# Table of band gap and minimum optical phonon frequency for crystals that contain indium

Below are calculated values of the band gap and minimum optical phonon frequency for 7 crystals that contain indium. The method is r2SCAN, and the program is VASP 6.6.1.

```
crystal,structure,band gap (eV),min. optical phonon at Γ (cm⁻¹)
InBO3,R-3c,3.572,155.93
NbInO4,P2/c,3.748,119.05
ScIn5N6,P-4m2,0.415,66.74
MgIn2Se4,I-42m,1.545,65.60
InBSbP,Pmm2,0.000,57.68
SrIn3,Cu3Au type,0.000,52.34
AlIn2SbAs2,Imm2,0.399,48.78
```

Crystals with a higher minimum optical phonon frequency mostly have a larger band gap as well. There are exceptions. Compare InBSbP with AlIn2SbAs2. The minimum optical phonon frequency is higher for InBSbP (57.68 cm⁻¹) than for AlIn2SbAs2 (48.78 cm⁻¹). Still, the band gap of InBSbP is smaller, at 0.000 eV against 0.399 eV.